## Elastic constant C13, maximum zone-centre phonon frequency without LO shift and Poisson's ratio of crystals of space group R3

Here are 10 crystals of space group R3, each with its elastic constant C13, maximum zone-centre phonon frequency without LO shift and Poisson's ratio as calculated with MACE-MPA-0 in MACE.

| crystal | C13 (GPa) | max. phonon at Γ, no LO shift (cm⁻¹) | Poisson's ratio |
|---|---|---|---|
| KNaTaNbO6 | 17.3 | 768 | 0.271 |
| LaAl3O6 | 90.8 | 741 | 0.283 |
| MnCo3Si3Pb | 68.6 | 360 | 0.293 |
| LuGaO3 | 63.7 | 621 | 0.297 |
| NiSnBi2O6 | 51.1 | 601 | 0.298 |
| HfNiBi2O6 | 58.3 | 659 | 0.305 |
| GaFe3O6 | 97.9 | 543 | 0.322 |
| Hf2InCuO6 | 88.9 | 615 | 0.342 |
| Lu4Y2O9 | 106.5 | 566 | 0.352 |
| Ti2MnZnO6 | 108.0 | 671 | 0.353 |

The Poisson's ratio mostly goes up with the elastic constant C13. The tendency does not hold for LaAl3O6 and HfNiBi2O6. With 90.8 GPa, LaAl3O6 has a higher elastic constant C13 than HfNiBi2O6 (58.3 GPa), while its Poisson's ratio, 0.283, is lower than that of HfNiBi2O6 (0.305). The elastic constant C13 is highest for Ti2MnZnO6 (108.0 GPa) and lowest for KNaTaNbO6 (17.3 GPa).